Listed are 11 tin interstitials in crystals that contain tin. For each, gap between filled and empty levels and defect formation energy were calculated with PBEsol, using VASP 6.6.1.

```
crystal   crystal structure                                                                     defect  gap between filled and empty levels (eV)  defect formation energy (eV)
Si3Sn                 P-4m2                                          Sn interstitial, cell of 33 atoms                                       0.0                         2.605
Si3Ge2Sn               P3m1  Sn interstitial, +1% biaxial strain in the (0001) plane, cell of 25 atoms                                       0.0                         2.910
SnSeS                  Imma                                          Sn interstitial, cell of 25 atoms                                       0.0                        −0.060
SnC                    P3m1                                          Sn interstitial, cell of 31 atoms                                       0.2                         5.968
K5SnAs3              P2_1/c                                          Sn interstitial, cell of 37 atoms                                       0.3                         1.260
SnO2                   Pbca                                          Sn interstitial, cell of 49 atoms                                       0.4                         4.348
Si14GeSn              P-42m                                          Sn interstitial, cell of 33 atoms                                       0.0                         3.438
MgSnO2               P2_1/m                                          Sn interstitial, cell of 33 atoms                                       0.2                         2.339
Si5Ge6Sn               Pmm2                                          Sn interstitial, cell of 25 atoms                                       0.0                         2.781
SnSe              rock salt                                          Sn interstitial, cell of 33 atoms                                       0.0                         3.087
Si2GeSn               P-4m2   Sn interstitial, +2% biaxial strain in the (001) plane, cell of 33 atoms                                       0.0                         2.696
```

The largest value of defect formation energy belongs to the Sn interstitial in SnC (5.968 eV), the smallest to the Sn interstitial in SnSeS (−0.060 eV). Across the listed crystals, defect formation energy and gap between filled and empty levels vary without a clear connection. The defects are neutral. Their energies refer to atoms exchanged with the pure elements.